Single layers: band gap, electron affinity and ionisation energy

The band gap, electron affinity and ionisation energy in this table came from HSE06@PBE calculations run in GPAW 26.7.0, one for each of the 13 single layers. The geometries came from an earlier relaxation with r2SCAN.

| crystal | band gap (eV) | electron affinity (eV) | ionisation energy (eV) |
|---|---|---|---|
| MgI2 | 4.627 | 2.4 | 7.04 |
| ZrS2 | 2.258 | 4.8 | 7.03 |
| SnSe2 | 1.445 | 5.1 | 6.50 |
| InSe | 2.197 | 4.2 | 6.37 |
| Al4Se3S | 2.701 | 3.6 | 6.31 |
| Zr3TeSeS4 | 1.629 | 4.7 | 6.29 |
| ZrHf2Se4S2 | 1.673 | 4.6 | 6.27 |
| Ga3TeSe2 | 2.344 | 3.5 | 5.84 |
| GaIn5Te6 | 1.978 | 3.7 | 5.72 |
| GeBiSbTe4 | 1.207 | 4.0 | 5.20 |
| Pb8Se5S3 | 1.957 | 2.8 | 4.79 |
| ZrBr2 | 1.138 | 3.3 | 4.48 |
| Bi | 1.025 | 3.4 | 4.41 |

The highest ionisation energy in the table belonged to MgI2 (7.04 eV), and the lowest ionisation energy belonged to Bi (4.41 eV). There was a rough trend: a higher ionisation energy tended to come with a larger band gap. One exception was SnSe2 against Ga3TeSe2. SnSe2 had the higher ionisation energy (6.50 eV against 5.84 eV), yet its band gap was smaller, 1.445 eV against 2.344 eV.